### Results for crystals with the rock-salt structure: lattice parameter a and density

Listed below are the lattice parameter a and density of 13 crystals with the rock-salt structure. All values were calculated at the vdW-DF-cx level, with SIESTA 5.4.2 used throughout.

| crystal | a (Å) | density (g/cm³) |
|---|---|---|
| SnSe | 6.0479 | 5.9 |
| BaS | 6.3726 | 4.3 |
| MgO | 4.2612 | 3.5 |
| YBi | 6.2543 | 8.1 |
| YSe | 5.7253 | 5.9 |
| CdTe | 6.0442 | 7.2 |
| MgSe | 5.5167 | 4.1 |
| InSb | 6.0902 | 7.0 |
| CuSe | 5.1491 | 6.9 |
| MgS | 5.2438 | 2.6 |
| HfC | 4.6265 | 12.8 |
| LuBi | 6.1547 | 10.9 |
| SnO | 5.0931 | 6.8 |

Of all entries, BaS has the largest lattice parameter a and MgO the smallest, with 6.3726 Å and 4.2612 Å respectively. For the crystals listed, the density does not follow the lattice parameter a in any evident way. A mean lattice parameter a of 5.0072 Å is obtained for the 3 crystals that contain magnesium, compared with 5.7558 Å for the rest.